GPAW calculations at the LDA level provide the mean nearest-neighbour distance, band gap and energy above the bulk listed here for 6 single layers.

```
crystal    mean nearest-neighbour distance (Å)  band gap (eV)  energy above the bulk (J/m²)
PtSe2                                    2.481            1.3                          0.39
PtS2                                     2.360            1.8                          0.34
TaTeS                                    2.543            0.0                          0.28
ScAlSe3                                  2.427            1.1                          0.27
MgSi2GeO6                                1.807            3.7                          0.24
NbBiCl                                   2.654            0.0                          0.13
```

As a rule, a larger mean nearest-neighbour distance goes with a smaller band gap in this table, though not in every case. PtSe2 and ScAlSe3 go against this tendency. The mean nearest-neighbour distance of PtSe2 is larger (2.481 Å against 2.427 Å), but its band gap is larger (1.3 eV against 1.1 eV).